This table holds calculated band gaps for 12 crystals that contain sodium. The calculations used LDA (VWN) and were run in FLEUR. Before these calculations, I relaxed the crystal structures with PBE. I did not calculate the mean atomic mass. It comes directly from the chemical formula.

| crystal | band gap (eV) | mean atomic mass (u) |
|---|---|---|
| NaBiS2 (P4/mmm) | 0.00 | 74.02 |
| BaNaGaIn2P4 (P-42m) | 0.00 | 64.84 |
| NaGa4 (I4/mmm) | 0.00 | 60.38 |
| Na2PbPN (P4/mmm) | 0.00 | 59.63 |
| NaBr (rock salt) | 3.70 | 51.45 |
| NaInCuS3 (Imm2) | 0.00 | 49.59 |
| Rb3NaH4 (Pm-3m) | 1.27 | 35.43 |
| NaLi2AgS2 (P-4m2) | 1.41 | 34.81 |
| NaZnHCl2 (Pmmm) | 2.03 | 32.06 |
| RbNaH2 (P4/mmm) | 1.76 | 27.62 |
| Na2O (antifluorite) | 1.80 | 20.66 |
| NaH (rock salt) | 3.41 | 12.00 |

I split the table into the 4 crystals that contain hydrogen and the others. The mean band gap is 2.12 eV in the first group and 0.86 eV in the second. Where the mean atomic mass is higher, the band gap is mostly smaller. An exception to this is NaBr. Its mean atomic mass (51.45 u) is higher than that of RbNaH2 (27.62 u), yet its band gap (3.70 eV) is larger than the 1.76 eV of RbNaH2.